Crystals that contain aluminium: band gap and effective electron mass

This table holds calculated band gap and effective electron mass for 12 crystals that contain aluminium. The calculations used MS2 as implemented in VASP 6.6.1. Geometries come from an earlier relaxation with r2SCAN. Mean atomic mass is taken from the formula, not from the calculations.

```
crystal	mean atomic mass (u)	band gap (eV)	electron mass (mₑ)
La2AlInO6 (R-3)	51.56	4.6	0.720
Sr2Al3Ge3PbH3 (R3)	57.02	0.6	0.269
AlGa2In2P5 (C222)	55.09	1.8	0.202
AlGa2In2P5 (R3m)	55.09	1.3	0.129
La2YAlO6 (R-3)	48.97	4.7	2.178
Al2BiSe4 (P4/nnc)	82.69	2.5	0.632
YSc2AlO6 (R-3)	30.18	4.7	1.722
Al2O3 (R-3c)	20.39	6.8	0.376
MgAl2Ga2CdO8 (Imm2)	32.72	3.1	0.286
AlGa2In2P5 (C2)	55.09	1.8	0.219
Lu2YAlO6 (R-3)	56.18	4.2	0.437
LaYAl2O6 (P4/mmm)	37.78	3.4	0.489
```

A larger band gap mostly goes with a larger effective electron mass in this table. Al2O3 runs against this: its band gap is larger than that of La2AlInO6 (6.8 eV against 4.6 eV), yet its effective electron mass is smaller (0.376 mₑ against 0.720 mₑ). AlGa2In2P5 (C222) and Sr2Al3Ge3PbH3 also go against the tendency. The band gap of AlGa2In2P5 (C222) is larger (1.8 eV vs. 0.6 eV), but its effective electron mass (0.202 mₑ) is smaller than that of Sr2Al3Ge3PbH3 (0.269 mₑ). Al2O3 has the largest band gap in the table (6.8 eV), and Sr2Al3Ge3PbH3 has the smallest band gap (0.6 eV). Caveat: makeability is not tested here, and some of these crystals exist only on paper.